Worked example: minimum direct gap and volume per atom of crystals of space group Pbcn

The minimum direct gap and volume per atom of 14 crystals of space group Pbcn were calculated with r2SCAN in the unnamed plane-wave code, and the results are collected in the following table.

```
crystal	minimum direct gap (eV)	volume per atom (Å³)
WO3	1.9	13.5
HfO2	5.3	12.3
LaSbO4	3.9	15.1
BiPO4	3.9	12.2
BiVO4	2.9	13.3
TaAlO4	4.0	10.0
ZnS2O5	3.8	12.5
ZnSe2O5	3.5	13.4
Ga2O3	3.4	9.4
In2O3	1.6	12.3
MgH2	4.4	9.9
GeO2	2.8	9.1
TiO2	3.1	10.2
TaBiO4	3.5	14.2
```

No clear connection between the minimum direct gap and the volume per atom can be read from these values. The volume per atom ranges from 9.1 Å³ for GeO2 up to 15.1 Å³ for LaSbO4.